The table lists the mean nearest-neighbour distance and lattice parameter b of 14 crystals of space group P2/m that contain selenium. We calculate all values with PET-OMat-S+D3(BJ) in UPET.

| crystal | mean nearest-neighbour distance (Å) | b (Å) |
|---|---|---|
| MgInSe2I | 2.68 | 3.95 |
| Bi2Sb2Te5Se | 3.03 | 4.31 |
| Sb4Se3S3 | 2.74 | 3.96 |
| HfSnSe2S2 | 2.60 | 3.70 |
| Ga4TeSe2S | 2.45 | 3.82 |
| Bi4Te5Se | 3.08 | 4.37 |
| BiSbTe2Se | 3.00 | 4.28 |
| BiSbTeSe2 | 2.90 | 4.20 |
| CaY2Te2Se2 | 2.89 | 4.25 |
| BiSbSe2S | 2.82 | 4.03 |
| Bi2Se2S | 2.83 | 4.11 |
| Sb2TeSeS | 2.80 | 4.12 |
| CaYScTe2Se2 | 2.79 | 4.17 |
| Sb4Te5Se | 3.00 | 4.24 |

Bi4Te5Se has the largest lattice parameter b in the table (4.37 Å), and HfSnSe2S2 has the smallest lattice parameter b (3.70 Å). The mean nearest-neighbour distance and the lattice parameter b mostly rise together: a larger mean nearest-neighbour distance usually comes with a larger lattice parameter b. BiSbSe2S does not follow this trend. Its mean nearest-neighbour distance is larger than that of CaYScTe2Se2 (2.82 Å against 2.79 Å), but its lattice parameter b is smaller (4.03 Å against 4.17 Å). If we split the table, the 6 crystals that contain sulfur reach a mean lattice parameter b of 3.96 Å, and the rest reach 4.22 Å.

Whether all of these crystals can be made is a question these calculations do not answer, and some of them exist only on paper.